## Mean nearest-neighbour distance and effective hole mass of crystals of space group Cm

The table lists 12 crystals of space group Cm with their mean nearest-neighbour distance and effective hole mass. We calculate all values with PBEsol in GPAW.

| crystal | mean nearest-neighbour distance (Å) | hole mass (mₑ) |
|---|---|---|
| MgZnCd2Te4 | 2.7117 | 0.2 |
| Si3Ge2 | 2.3747 | 0.2 |
| In2SiGeO7 | 1.7730 | 1.9 |
| BeCd4Te3Se2 | 2.5484 | 0.2 |
| Al3As2P | 2.4085 | 0.3 |
| Na4Se5S | 2.6065 | 0.4 |
| Al2GaAs3 | 2.4605 | 0.2 |
| MgCd2HgTe4 | 2.7948 | 0.2 |
| Pb4IBr7 | 3.0199 | 1.0 |
| Zn5Te4Se | 2.5512 | 0.2 |
| Cu4I3Cl | 2.4514 | 0.5 |
| Ca4IBr7 | 2.8861 | 1.5 |

In2SiGeO7 shows the smallest mean nearest-neighbour distance, 1.7730 Å. Pb4IBr7 shows the largest, 3.0199 Å. The effective hole mass neither rises nor falls in any clear way with the mean nearest-neighbour distance here.